Calculated mean nearest-neighbour distances for crystals that contain iodine

Using VASP with PBE, we calculated the mean nearest-neighbour distances for 16 crystals that contain iodine. The table shows what came out. The mean atomic mass in the table is not a result of the calculations. It follows directly from the formula.

| crystal | structure | mean nearest-neighbour distance (Å) | mean atomic mass (u) |
|---|---|---|---|
| LiAgBi2I8 | C2/m | 3.06 | 129.00 |
| KTlI2 | P4/mmm | 3.73 | 124.32 |
| Sn2SbI | P4/mmm | 3.19 | 121.52 |
| Cd2SbI | P4/mmm | 3.09 | 118.37 |
| CsSnIBr2 | P4/mmm | 3.24 | 107.67 |
| NaAg3I4 | P-43m | 2.90 | 106.78 |
| KSrI3 | P4/mbm | 3.37 | 101.48 |
| NaCuAg2I4 | P-42m | 2.76 | 101.23 |
| NbAsI | Cm | 2.63 | 98.24 |
| CuI | zinc blende | 2.63 | 95.22 |
| CsCaIBr2 | P4/mmm | 3.17 | 91.94 |
| Rb2Sn2I3Cl3 | Pmmm | 3.13 | 89.54 |
| Sr2H3I | P-3m1 | 2.68 | 50.86 |
| AgIO4 | I-42m | 1.91 | 49.79 |
| SrBIF4 | F-43m | 1.97 | 43.05 |
| Li6IClO2 | P4/mmm | 2.15 | 23.60 |

Crystals with a higher mean atomic mass mostly have a larger mean nearest-neighbour distance as well. The tendency does not hold everywhere. Compare LiAgBi2I8 and KSrI3: the mean atomic mass is 129.00 u for LiAgBi2I8 and 101.48 u for KSrI3, while the mean nearest-neighbour distance is 3.06 Å for LiAgBi2I8 and 3.37 Å for KSrI3, so the mean nearest-neighbour distance of LiAgBi2I8 is smaller. KTlI2 has the largest mean nearest-neighbour distance here, 3.73 Å, while AgIO4 has the smallest mean nearest-neighbour distance, 1.91 Å. Calculations of this kind do not show whether all of these crystals can actually be made, and some of them exist only on paper.